For 10 crystals of space group R3 that contain tin, the band gaps were calculated with LDA using GPAW. The results are collected in the following table. Prior to these calculations, all structures had been relaxed using r2SCAN. Unlike the other columns, the mean atomic mass is not obtained from the calculations but from the composition.

| crystal | band gap (eV) | mean atomic mass (u) |
|---|---|---|
| CuAuSn2 | 0.00 | 124.48 |
| Ge7Sn5 | 0.00 | 91.83 |
| Mg2GeSnSe6 | 0.00 | 71.38 |
| MgHfZnSnO6 | 3.06 | 48.29 |
| InCuGeSnO6 | 0.00 | 46.57 |
| Mg2GeSnS6 | 0.89 | 43.23 |
| Li2WSnO6 | 2.75 | 41.24 |
| Si7Sn | 0.00 | 39.41 |
| Mg2GeSnO6 | 3.24 | 33.59 |
| CsKSnH6O6 | 3.46 | 26.18 |

There is a general tendency for the mean atomic mass to be lower in crystals whose band gap is larger. MgHfZnSnO6 and Si7Sn run against this tendency. MgHfZnSnO6 has the larger band gap of the two (3.06 eV against 0.00 eV), yet its mean atomic mass is higher (48.29 u against 39.41 u). For Mg2GeSnO6 3.24 eV, Mg2GeSnS6 0.89 eV, Mg2GeSnSe6 0.00 eV, which differ only by one element taken down its group, the band gap falls from each member to the next.